This table lists 7 films with (100) faces together with their density of states near the Fermi level and maximum atomic spin moment, each computed with r2SCAN as implemented in the unnamed code. Prior to these calculations, all structures were relaxed using PBEsol.

\begin{tabular}{lrrrr}
\hline
crystal & crystal structure & film & DOS within 0.2 eV of the Fermi level (states/eV per atom) & max. spin moment of an atom (μB) \\
\hline
NaMnP(100) & P4/nmm & 5.6 Å & 0.43 & 2.985 \\
CoNiRh2(100) & – & 8 Å, Ni at the surface & 0.87 & 2.191 \\
FeCoB2(100) & I-4m2 & 5.8 Å & 0.54 & 2.176 \\
AlCoRh2(100) & – & 8 Å, Al at the surface & 0.71 & 2.100 \\
CoRh2Ru(100) & – & 8 Å, Ru at the surface & 1.23 & 2.079 \\
CoCu2(100) & C2/m & 18.4 Å & 0.60 & 1.941 \\
VO2(100) & P4\_2/mnm & 9.1 Å & 0.32 & 1.111 \\
\hline
\end{tabular}

Values of the maximum atomic spin moment range from 1.111 μB for VO2(100) to 2.985 μB for NaMnP(100). The maximum atomic spin moment and the density of states near the Fermi level do not appear to be related in any systematic way here. The maximum atomic spin moment of AlCoRh2(100) (2.100 μB) is very close to that of CoRh2Ru(100) (2.079 μB), whereas their densities of states near the Fermi level are distinctly different, at 0.71 states/eV per atom and 1.23 states/eV per atom respectively.